The following table reports calculated change in volume per atom, distance to the site's neighbours and maximum atomic spin moment for 12 point defects in crystals that contain oxygen. The calculations were made with r2SCAN+rVV10, and the unnamed code was used throughout.

| crystal | crystal structure | defect | change in volume (%) | mean distance to neighbours (Å) | max. spin moment of an atom (μB) |
|---|---|---|---|---|---|
| BaZrO3 | I4/mcm | Y-doped, cell of 40 atoms | 1.7 | 2.2064 | 0.1 |
| ScAlGaInO6 | R3 | Zn-doped, cell of 40 atoms | 1.3 | 2.0601 | 0.1 |
| ZrSiO4 | I4_1/amd | Sb-doped, cell of 36 atoms | 4.2 | 1.9153 | 0.1 |
| ScNbO4 | P2/c | Ge-doped, cell of 48 atoms | -1.0 | 1.9076 | 0.3 |
| Ba4Zr3O10 | I4/mmm | Cs-doped, cell of 34 atoms | 1.3 | 2.9762 | 0.3 |
| Al4CO4 | Cmc2_1 | 12.5% Pb | 5.6 | 2.3104 | 0.4 |
| PbO2 | Pbcn | N-doped, cell of 24 atoms | 1.3 | 2.2208 | 0.9 |
| Ga2O3 | C2/m | 25% Ni | -2.1 | 1.9579 | 0.9 |
| VO2 | Pnma | Bi-doped, cell of 24 atoms | 12.0 | 2.3274 | 1.0 |
| HfO2 | P4_2/nmc | 6.25% W | -0.7 | 2.0223 | 1.1 |
| MoO3 | P2_1/m | Cd-doped, cell of 32 atoms | 0.8 | 2.1918 | 1.6 |
| Y2Si2O7 | C2/m | Fe-doped, cell of 33 atoms | 1.6 | 1.7637 | 3.0 |

For the crystals listed, knowledge of the maximum atomic spin moment gives little indication of the change in volume per atom. Of the crystals listed, 3 contain zirconium. Their mean maximum atomic spin moment is 0.2 μB, compared with 1.0 μB for the others.